**Electron affinity, ionisation energy and band gap across films that contain phosphorus**

Here is a table of 11 films that contain phosphorus with their electron affinity, ionisation energy and band gap, all calculated with HSE06 in VASP 6.6.1. The atomic positions and cell shapes were taken from a prior PBE relaxation.

| crystal | crystal structure | film | electron affinity (eV) | ionisation energy (eV) | band gap (eV) |
|---|---|---|---|---|---|
| Al3PN2(110) | Cmc2_1 | 5.0 Å | 3.6 | 6.44 | 2.9 |
| GaP(110) | zinc blende | 7.8 Å | 3.9 | 5.83 | 2.0 |
| In3As2P(11-20) | P3m1 | 8.6 Å | 3.9 | 5.42 | 1.6 |
| Ga2In2AsP3(11-20) | R3m | 10.2 Å | 3.9 | 5.50 | 1.6 |
| Al5SbAsP3(100) | – | 8 Å, Sb at the surface | 4.0 | 5.90 | 1.9 |
| Al2PN(11-20) | R3m | 5.2 Å | 4.1 | 5.77 | 1.7 |
| AlGaPN(11-20) | P3m1 | 8.9 Å | 4.2 | 5.63 | 1.4 |
| In2SbP(110) | – | 9 Å, P at the surface | 4.3 | 5.23 | 1.0 |
| Al2AsP(100) | P-4m2 | 13.9 Å | 4.3 | 5.93 | 1.6 |
| Al5AsP4(100) | I-4 | 17.6 Å | 4.4 | 5.54 | 1.1 |
| BP(110) | zinc blende | 8.0 Å | 4.8 | 6.18 | 1.4 |

In most cases, a crystal whose band gap is larger has an electron affinity that is smaller. BP(110) goes against this. Its band gap is larger than that of In2SbP(110) (1.4 eV against 1.0 eV), yet its electron affinity is larger (4.8 eV against 4.3 eV). BP(110) has the largest electron affinity, at 4.8 eV, while Al3PN2(110) has the smallest, at 3.6 eV.